Data memo: effective electron mass, effective hole mass and estimated Vickers hardness of crystals of space group I-4m2 that contain arsenic

Calculations with r2SCAN in VASP 6.6.1 gave the effective electron mass, effective hole mass and estimated Vickers hardness shown below for 10 crystals of space group I-4m2 that contain arsenic.

```json
[
  {"crystal": "Ga2BAsP2", "electron mass (mₑ)": 0.332, "hole mass (mₑ)": 0.22, "estimated Vickers hardness (GPa)": 10.18},
  {"crystal": "Al2BAsP2", "electron mass (mₑ)": 0.339, "hole mass (mₑ)": 0.30, "estimated Vickers hardness (GPa)": 9.26},
  {"crystal": "GaIn2As2P", "electron mass (mₑ)": 0.038, "hole mass (mₑ)": 0.09, "estimated Vickers hardness (GPa)": 5.41},
  {"crystal": "AlGa2As3", "electron mass (mₑ)": 0.083, "hole mass (mₑ)": 0.17, "estimated Vickers hardness (GPa)": 6.99},
  {"crystal": "AlIn2As3", "electron mass (mₑ)": 0.056, "hole mass (mₑ)": 0.13, "estimated Vickers hardness (GPa)": 5.05},
  {"crystal": "In3As2P", "electron mass (mₑ)": 0.027, "hole mass (mₑ)": 0.07, "estimated Vickers hardness (GPa)": 4.64},
  {"crystal": "Ga2InAs3", "electron mass (mₑ)": 0.031, "hole mass (mₑ)": 0.08, "estimated Vickers hardness (GPa)": 5.74},
  {"crystal": "AlIn4As5", "electron mass (mₑ)": 0.036, "hole mass (mₑ)": 0.09, "estimated Vickers hardness (GPa)": 4.78},
  {"crystal": "Al4GaSb2As3", "electron mass (mₑ)": 0.185, "hole mass (mₑ)": 0.23, "estimated Vickers hardness (GPa)": 6.01},
  {"crystal": "In3AsP2", "electron mass (mₑ)": 0.050, "hole mass (mₑ)": 0.12, "estimated Vickers hardness (GPa)": 4.93}
]
```

The estimated Vickers hardness ranges from 4.64 GPa for In3As2P to 10.18 GPa for Ga2BAsP2. Sorting by effective electron mass shows a tendency: a larger effective electron mass is usually paired with a higher estimated Vickers hardness.

Compare In3AsP2 and Ga2InAs3. The effective electron mass is 0.050 mₑ for In3AsP2 and 0.031 mₑ for Ga2InAs3, and the estimated Vickers hardness is 4.93 GPa for In3AsP2 and 5.74 GPa for Ga2InAs3. The crystal with the larger effective electron mass thus has the lower estimated Vickers hardness, against the tendency. Mean estimated Vickers hardness: 5.09 GPa for the 6 crystals that contain indium, 8.11 GPa for the rest. The calculations do not address whether these crystals can all be made. Some have not been made.